For 9 crystals of space group P-1, the band gap and volume per atom were computed with PBE in VASP, and the results appear in the table. As usual with PBE, the volumes were probably a little too large and the densities a little too low.

| crystal | band gap (eV) | volume per atom (Å³) |
|---|---|---|
| K4SnO4 | 2.337 | 21.028 |
| Rb4SnO4 | 2.152 | 23.737 |
| Na4SnO4 | 2.088 | 15.571 |
| ZnHgPt2F12 | 1.703 | 14.273 |
| In2AsO5 | 1.565 | 13.976 |
| Ca8SbAsP2I4 | 1.262 | 31.771 |
| Pb10TeSeS8 | 0.527 | 28.209 |
| Pb5SeS4 | 0.482 | 27.713 |
| AgGeF6 | 0.000 | 14.393 |

At one end of the range was Ca8SbAsP2I4, with a volume per atom of 31.771 Å³. At the other was In2AsO5, with 13.976 Å³. Across these crystals, the volume per atom and the band gap appeared to vary independently.